# Crystals of space group Cmcm: density and mean nearest-neighbour distance

The table below gives calculated density and mean nearest-neighbour distance for 9 crystals of space group Cmcm, obtained with r2SCAN as implemented in GPAW. Mean atomic mass depends only on the formula, so it is listed as given rather than computed.

```
crystal  density (g/cm³)  mean nearest-neighbour distance (Å)  mean atomic mass (u)
Na2Li               0.91                                 3.41                  17.6
MnSO4               3.43                                 1.59                  25.2
InCl                4.31                                 2.82                  75.1
NaSbO3              5.66                                 2.05                  38.5
Ge3Pb               6.52                                 2.52                 106.3
SrGa3Pd             6.63                                 2.67                  80.6
In                  7.27                                 3.25                 114.8
HfSi2               7.97                                 2.56                  78.2
PbSe                7.99                                 3.10                 143.1
```

PbSe has the highest density of all entries, at 7.99 g/cm³. At the other end is Na2Li, with 0.91 g/cm³. There is a broad tendency for a higher density to go with a higher mean atomic mass. HfSi2 and Ge3Pb go against this tendency. The density of HfSi2 is higher (7.97 g/cm³ compared with 6.52 g/cm³), but its mean atomic mass, at 78.2 u, is lower than the 106.3 u of Ge3Pb. With 27.05 Å³ per atom against 16.30 Å³, Ge3Pb is the less dense crystal, even though its atoms are heavier than those of HfSi2. HfSi2 (7.97 g/cm³) and PbSe (7.99 g/cm³) are almost matched in density, yet their mean atomic mass differs noticeably, at 78.2 u and 143.1 u respectively.